The table below lists the effective electron mass, effective hole mass and minimum optical phonon frequency of 11 crystals of space group P3m1, all of which were calculated with r2SCAN in the unnamed code.

\begin{tabular}{lrrr}
\hline
crystal & electron mass (mₑ) & hole mass (mₑ) & min. optical phonon at Γ (cm⁻¹) \\
\hline
Sc3Ga2InN6 & 0.5 & 0.649 & 75.5 \\
GeSiC2 & 0.4 & 0.536 & 214.0 \\
Zn2CdO3 & 0.1 & 0.483 & 28.3 \\
Zn6SeS5 & 0.2 & 0.464 & 39.6 \\
GaB2P3 & 0.3 & 0.277 & 114.0 \\
AlGaIn4P6 & 0.1 & 0.256 & 38.1 \\
Zn3Hg3Se2S4 & 0.1 & 0.245 & 18.6 \\
MgHgTe2 & 0.1 & 0.185 & 27.6 \\
Si4GeSn & 0.3 & 0.171 & 64.1 \\
Cd2Hg2SeS3 & 0.1 & 0.149 & 20.6 \\
GaAlSb2 & 0.1 & 0.125 & 47.1 \\
\hline
\end{tabular}

- The minimum optical phonon frequency ranges from 18.6 cm⁻¹ for Zn3Hg3Se2S4, which has the lowest minimum optical phonon frequency, up to 214.0 cm⁻¹ for GeSiC2, which has the highest minimum optical phonon frequency.
- In most cases, the crystals with a higher minimum optical phonon frequency are also the ones whose effective electron mass is larger, so the two properties tend to rise together.
- One exception can be seen when comparing GeSiC2 with Sc3Ga2InN6. Although GeSiC2 has the higher minimum optical phonon frequency (214.0 cm⁻¹ against 75.5 cm⁻¹), its effective electron mass of 0.4 mₑ is smaller than that of Sc3Ga2InN6, which is 0.5 mₑ.
- Among the 3 crystals that contain mercury, the minimum optical phonon frequency averages 22.3 cm⁻¹, whereas the other crystals average 77.6 cm⁻¹.